Calculated minimum direct gaps of crystals of two elements

Listed below are 15 crystals of two elements with their minimum direct gaps, as computed with HSE06@PBE in GPAW 26.7.0. Structural relaxation preceded these calculations and was performed with LDA. The column of mean atomic mass depends only on the formula of each crystal, not on the calculations.

| crystal | structure | minimum direct gap (eV) | mean atomic mass (u) |
|---|---|---|---|
| Ag2O | Pn-3m | 1.22 | 77.2 |
| ZnSe | zinc blende | 2.52 | 72.2 |
| HfO2 | rutile | 5.91 | 70.2 |
| HfO2 | I4_1/amd | 6.62 | 70.2 |
| HfO2 | fluorite | 5.69 | 70.2 |
| Ta2O5 | Cm | 5.15 | 63.1 |
| Ta2O5 | Pmmn | 4.62 | 63.1 |
| SnF2 | fluorite | 4.43 | 52.2 |
| SnO2 | P6_222 | 3.91 | 50.2 |
| ZnS | zinc blende | 3.55 | 48.7 |
| ZnO | zinc blende | 2.55 | 40.7 |
| GeF2 | fluorite | 5.48 | 36.9 |
| SiS2 | I-42d | 3.85 | 30.7 |
| SiC | P6_3mc | 4.45 | 20.0 |
| SiO2 | P3_221 | 8.15 | 20.0 |

The largest and smallest values of the minimum direct gap are those of SiO2 (8.15 eV) and Ag2O (1.22 eV). The values show no systematic dependence of the mean atomic mass on the minimum direct gap.